**Table of density and volume per atom for crystals that contain arsenic**

This table records the density and volume per atom calculated for 18 crystals that contain arsenic. VASP was used with optB86b-vdW throughout. The mean atomic mass was taken from the formula and was not calculated.

| crystal | mean atomic mass (u) | density (g/cm³) | volume per atom (Å³) |
|---|---|---|---|
| Al4As3N (P-43m) | 43.3 | 3.745 | 19.21 |
| InAs (wurtzite) | 94.9 | 5.438 | 28.97 |
| In2AsP (R3m) | 83.9 | 5.077 | 27.44 |
| AlBAs2 (P-3m1) | 46.9 | 4.820 | 16.16 |
| B3SbAs2 (P3m1) | 50.7 | 5.474 | 15.37 |
| BaPd2As2 (I4/mmm) | 100.0 | 7.841 | 21.18 |
| B4As3P (Cm) | 37.4 | 4.660 | 13.32 |
| Ta2Nb2AsP3 (C2) | 89.4 | 9.152 | 16.23 |
| TiAs (NiAs type) | 61.4 | 5.814 | 17.53 |
| B2AsN (P-4m2) | 27.6 | 4.762 | 9.64 |
| NbCd2SbAs4 (Pmm2) | 92.4 | 5.378 | 28.53 |
| BaRu2As2 (I4/mmm) | 97.9 | 7.691 | 21.13 |
| WAsBr (P-6m2) | 112.9 | 9.295 | 20.17 |
| Ni5SiAs (P4/mmm) | 56.6 | 7.982 | 11.78 |
| AlInAs2 (R3m) | 72.9 | 4.664 | 25.96 |
| Ga6SbAs3P2 (P3m1) | 68.9 | 4.923 | 23.24 |
| In4As3N (P-43m) | 87.3 | 5.773 | 25.10 |
| TaCd2SbAs4 (Pmm2) | 103.4 | 6.018 | 28.53 |

The highest density in the table, 9.295 g/cm³, was found for WAsBr. The lowest, 3.745 g/cm³, was found for Al4As3N. Where the density was higher, the mean atomic mass was usually higher too.

One counterexample was Ni5SiAs, whose density of 7.982 g/cm³ was higher than that of InAs, at 5.438 g/cm³. Its mean atomic mass, 56.6 u, was nevertheless lower than the 94.9 u found for InAs. For InAs the volume per atom was 28.97 Å³, and for Ni5SiAs it was 11.78 Å³. This difference made InAs the less dense of the two, even though its atoms were heavier. In the comparison of B3SbAs2 with AlInAs2, the tendency was broken as well. The density of B3SbAs2 was higher than that of AlInAs2 (5.474 g/cm³ against 4.664 g/cm³), but its mean atomic mass was lower (50.7 u against 72.9 u). Compared with B3SbAs2, AlInAs2 had heavier atoms but a larger volume per atom (25.96 Å³ against 15.37 Å³), and this made it the less dense of the two. A mean density of 4.410 g/cm³ was found for the 3 crystals that contain aluminium, compared with 6.352 g/cm³ for the remaining ones. For InAs the density was 5.438 g/cm³ and the mean atomic mass 94.9 u. For B3SbAs2 the density was almost the same, 5.474 g/cm³, while the mean atomic mass was clearly different, 50.7 u.